For 14 crystals that contain indium, I calculated the bulk modulus, shear modulus, mean nearest-neighbour distance and density with PET-OMat-S as implemented in UPET. The results are collected in the following table.

| crystal | structure | bulk modulus (GPa) | shear modulus (GPa) | mean nearest-neighbour distance (Å) | density (g/cm³) |
|---|---|---|---|---|---|
| Sc2Al3InN6 | P31m | 152.33 | 68.97 | 1.96 | 4.0 |
| AlInAu2O4 | R-3m | 135.87 | 41.81 | 2.07 | 9.4 |
| ScAl2In3N6 | P2/m | 182.00 | 105.11 | 2.19 | 6.4 |
| YAlIn2N4 | Cmmm | 170.85 | 83.98 | 2.21 | 6.8 |
| YSc2InN4 | Cmmm | 167.58 | 107.86 | 2.33 | 5.7 |
| ScTaInC | P-6m2 | 116.42 | 72.86 | 2.44 | 8.7 |
| Al3In3SbAs2P3 | P31m | 57.57 | 30.65 | 2.53 | 4.2 |
| In2Co3Te2 | R-3m | 71.03 | 39.81 | 2.56 | 8.2 |
| Ga4In4Sb3As3P2 | C2 | 49.86 | 28.08 | 2.57 | 5.1 |
| InAgAsCl | I2_12_12_1 | 12.25 | 9.05 | 2.59 | 4.6 |
| Al3In3Sb4P2 | Cm | 46.71 | 22.89 | 2.61 | 4.5 |
| In6SbAs4P | P3m1 | 46.48 | 23.68 | 2.67 | 5.2 |
| Al4GaInSb6 | P3m1 | 44.99 | 25.46 | 2.71 | 4.5 |
| InNi2Sn | Heusler | 113.54 | 24.32 | 2.74 | 9.2 |

The lowest shear modulus in this set is that of InAgAsCl (9.05 GPa), and the highest is that of YSc2InN4 (107.86 GPa). Crystals with a higher bulk modulus tend to have a higher shear modulus as well, although the trend is not without exceptions. For Al3In3Sb4P2 and Al4GaInSb6, the trend is reversed: Al3In3Sb4P2 has the higher bulk modulus of the two (46.71 GPa and 44.99 GPa), but the shear modulus of Al3In3Sb4P2 (22.89 GPa) is lower than that of Al4GaInSb6 (25.46 GPa). Averaged over the 4 crystals that contain nitrogen, the shear modulus is 91.48 GPa. For the remaining crystals, the mean is 31.86 GPa.